## Point defects in crystals that contain strontium compared by distance to the site's neighbours and maximum atomic spin moment

For 9 point defects in crystals that contain strontium, the distance to the site's neighbours and maximum atomic spin moment given here were calculated with PBE, using the unnamed code.

```
crystal       crystal structure                      defect  mean distance to neighbours (Å)  max. spin moment of an atom (μB)
Sr6AlGaN6                   P-6   C-doped, cell of 28 atoms                           1.9671                               0.4
BaSrCa2N2Cl2                R3m  Se-doped, cell of 32 atoms                           3.0088                               0.3
SrCa2F6                  I4/mmm                      10% In                           2.4706                               0.3
SrHBr                    P4/nmm   S-doped, cell of 48 atoms                           3.0835                               0.5
SrFe2P4O14                  P-1  Mn-doped, cell of 42 atoms                           2.0616                               3.8
BaSrHf2O6                  Cmmm                    12.5% Fe                           2.0061                               3.0
SrWO4                  I4_1/amd                       25% V                           1.7220                               0.2
Sr2NiTeO6                  I4/m  La-doped, cell of 50 atoms                           2.6198                               1.5
SrMn2O4                  I4_1/a  Ni-doped, cell of 28 atoms                           1.8462                               3.0
```

Within this table, the maximum atomic spin moment and the distance to the site's neighbours show no clear relation to each other. For the subset of 5 crystals that contain oxygen, the average distance to the site's neighbours amounts to 2.0511 Å, whereas the other crystals give an average of 2.6325 Å.